# Computed band gap, maximum atomic spin moment and density for crystals that contain barium

For 11 crystals that contain barium, the band gap, maximum atomic spin moment and density were calculated with r2SCAN+rVV10 in the unnamed plane-wave code. The results are given in the following table.

```json
[
  {"crystal": "BaSrCu6O8", "structure": "Immm", "band gap (eV)": 0.466, "max. spin moment of an atom (μB)": 0.6, "density (g/cm³)": 5.5},
  {"crystal": "Ba2TaRuO6", "structure": "Fm-3m", "band gap (eV)": 0.000, "max. spin moment of an atom (μB)": 0.7, "density (g/cm³)": 8.2},
  {"crystal": "BaCo2O3", "structure": "Cmmm", "band gap (eV)": 0.000, "max. spin moment of an atom (μB)": 1.0, "density (g/cm³)": 5.8},
  {"crystal": "BaNi3O4", "structure": "Cmmm", "band gap (eV)": 0.000, "max. spin moment of an atom (μB)": 1.2, "density (g/cm³)": 5.5},
  {"crystal": "Ba2LaRuO6", "structure": "P-1", "band gap (eV)": 0.960, "max. spin moment of an atom (μB)": 1.8, "density (g/cm³)": 6.5},
  {"crystal": "Ba2HfMnO6", "structure": "P4/mmm", "band gap (eV)": 0.257, "max. spin moment of an atom (μB)": 2.5, "density (g/cm³)": 7.7},
  {"crystal": "Ba2ZrMnO6", "structure": "P4/mmm", "band gap (eV)": 0.246, "max. spin moment of an atom (μB)": 2.5, "density (g/cm³)": 6.5},
  {"crystal": "BaCoF6", "structure": "R-3m", "band gap (eV)": 0.829, "max. spin moment of an atom (μB)": 3.5, "density (g/cm³)": 4.7},
  {"crystal": "Ba2TaFeO6", "structure": "Fm-3m", "band gap (eV)": 1.160, "max. spin moment of an atom (μB)": 4.1, "density (g/cm³)": 7.6},
  {"crystal": "BaMnSb2", "structure": "I4/mmm", "band gap (eV)": 0.000, "max. spin moment of an atom (μB)": 4.2, "density (g/cm³)": 5.9},
  {"crystal": "BaEuSi4", "structure": "P-3m1", "band gap (eV)": 0.000, "max. spin moment of an atom (μB)": 6.7, "density (g/cm³)": 4.8}
]
```

No clear relation between density and maximum atomic spin moment is apparent in this table. A mean maximum atomic spin moment of 1.8 μB is obtained for the 8 crystals that contain oxygen, against 4.8 μB for all others.